**Bulk modulus and mean nearest-neighbour distance of crystals of space group Cm that contain phosphorus**

We calculate the bulk modulus and mean nearest-neighbour distance of 11 crystals of space group Cm that contain phosphorus with PET-OMAD-S in UPET, and the following table reports the results. The calculations do not produce the mean atomic mass. We obtain it from the formula. Such calculations do not establish that all of these crystals can be made, and some of them have so far appeared only on paper.

```
crystal,bulk modulus (GPa),mean atomic mass (u),mean nearest-neighbour distance (Å)
Al2Ga2P3N,81.02,38,2.1141
Ga6AsP5,75.49,54,2.3592
Al6AsP5,79.92,33,2.3737
Al7As3P4,76.60,38,2.3872
Al3SbAsP,64.77,51,2.4404
Al2GaIn2As4P,62.73,68,2.4606
Cd2Sn2AsP3,58.91,79,2.5198
Nb3AsP2,169.60,69,2.5322
In6AsP5,63.04,77,2.5515
In5AsP4,62.78,77,2.5535
Al3Ga3Sb5P,52.91,77,2.5549
```

As a rule, though not without exception, the crystals with the higher mean atomic mass show the lower bulk modulus. Nb3AsP2 and Al7As3P4 depart from the trend. With a mean atomic mass of 69 u, Nb3AsP2 exceeds Al7As3P4 (38 u), yet the bulk modulus of Nb3AsP2, 169.60 GPa, is higher than that of Al7As3P4, 76.60 GPa. The mean atomic mass hardly separates Al2GaIn2As4P from Nb3AsP2 (68 u against 69 u), but the bulk modulus does: 62.73 GPa for Al2GaIn2As4P, 169.60 GPa for Nb3AsP2.